The formation energy and density of states near the Fermi level of 17 crystals that contain vanadium follow. They were calculated with VASP 6.6.1, using rSCAN.

```
crystal      structure  formation energy (eV/atom)  DOS within 0.2 eV of the Fermi level (states/eV per atom)
VRu          CsCl type                       -0.28                                                       1.55
VRuSi     half-Heusler                       -0.30                                                       1.51
TaV              P-3m1                        0.37                                                       1.45
VPt          CsCl type                       -0.38                                                       1.26
VRh          CsCl type                       -0.29                                                       1.16
V3Re            P4/mmm                       -0.30                                                       1.06
VN           rock salt                       -1.19                                                       0.83
VCu          CsCl type                        0.30                                                       0.79
VPtSi     half-Heusler                       -0.54                                                       0.67
V2GeC         P6_3/mmc                       -0.57                                                       0.61
TiVSiGe           Pmm2                       -0.33                                                       0.56
VC           rock salt                       -0.59                                                       0.54
V3GeSnC3          Pmm2                        0.40                                                       0.52
TaVSiGe           Pmm2                       -0.19                                                       0.44
VWSb2            P-6m2                        0.34                                                       0.39
V2W3N5           P-6m2                       -0.72                                                       0.36
VPbNO2          P4/mmm                       -1.36                                                       0.27
```

Sorting by formation energy gives no clear order in the density of states near the Fermi level. For the 3 crystals that contain nitrogen, the density of states near the Fermi level averages 0.49 states/eV per atom. The remaining crystals average 0.89 states/eV per atom. The density of states near the Fermi level is highest for VRu, 1.55 states/eV per atom, and lowest for VPbNO2, 0.27 states/eV per atom.

These calculations do not show whether all of these crystals can be made. Some exist only on paper.